This page collects the calculated density of states near the Fermi level, maximum atomic spin moment, substitution energy and distance to the site's neighbours of 17 platinum-doped crystals, obtained with PBEsol in VASP 6.6.1.

| crystal | crystal structure | defect | DOS within 0.4 eV of the Fermi level (states/eV per atom) | max. spin moment of an atom (μB) | substitution energy (eV) | mean distance to neighbours (Å) |
|---|---|---|---|---|---|---|
| MnNiSb | half-Heusler | Pt-doped, cell of 24 atoms | 0.30 | 3.65 | -0.25 | 2.623 |
| CoNiSi2 | Pmmm | Pt-doped, −3.6% biaxial strain in the (100) plane, cell of 32 atoms | 0.51 | 0.27 | 1.03 | 2.661 |
| AlCoCu2 | P4mm | Pt-doped, cell of 32 atoms | 0.59 | 0.23 | -0.46 | 2.668 |
| NiS2 | Pa-3 | Pt-doped, cell of 24 atoms | 0.70 | 0.06 | 0.49 | 2.410 |
| KFe2As2 | I4/mmm | Pt-doped, cell of 25 atoms | 0.72 | 1.66 | -0.67 | 2.565 |
| AlCo | WC type | Pt-doped, cell of 36 atoms | 0.72 | 0.63 | -1.02 | 2.639 |
| FeCo | CsCl type | Pt-doped, cell of 32 atoms | 0.73 | 2.73 | -0.05 | 2.532 |
| Fe9Co7 | Pm-3m | Pt-doped, cell of 32 atoms | 0.76 | 2.71 | 0.21 | 2.522 |
| NbCo6Mo | P-6m2 | Pt-doped, cell of 24 atoms | 0.93 | 0.32 | -0.35 | 2.575 |
| Fe2CoNi | Pmm2 | Pt-doped, cell of 24 atoms | 1.09 | 2.56 | -0.26 | 2.549 |
| Mn2Co21B6 | Fm-3m | Pt-doped, cell of 29 atoms | 1.16 | 2.56 | 0.23 | 2.511 |
| AlCo2Ni | I4/mmm | Pt-doped, cell of 32 atoms | 1.17 | 1.15 | -0.31 | 2.554 |
| FeCoNi | P3m1 | Pt-doped, cell of 27 atoms | 1.21 | 2.43 | -0.43 | 2.526 |
| Fe2Ni | CdI2 type | Pt-doped, cell of 27 atoms | 1.26 | 2.44 | -0.29 | 2.497 |
| TaCo2 | cubic Laves | Pt-doped, cell of 24 atoms | 1.37 | 0.29 | -0.18 | 2.444 |
| Ti2Ni | antifluorite | Pt-doped, cell of 24 atoms | 1.55 | 0.00 | -1.33 | 2.600 |
| Co2Mo | cubic Laves | Pt-doped, cell of 24 atoms | 1.57 | 0.51 | 0.17 | 2.403 |

The largest maximum atomic spin moment belongs to Pt-doped MnNiSb at 3.65 μB, the smallest maximum atomic spin moment to Pt-doped Ti2Ni at 0.00 μB. In this table, substitution energy and maximum atomic spin moment show no clear relation. Crystals that contain iron (6 in the table) average 2.42 μB in maximum atomic spin moment, the rest 0.88 μB. Only neutral defects are considered, and the pure elements serve as the source and sink for exchanged atoms.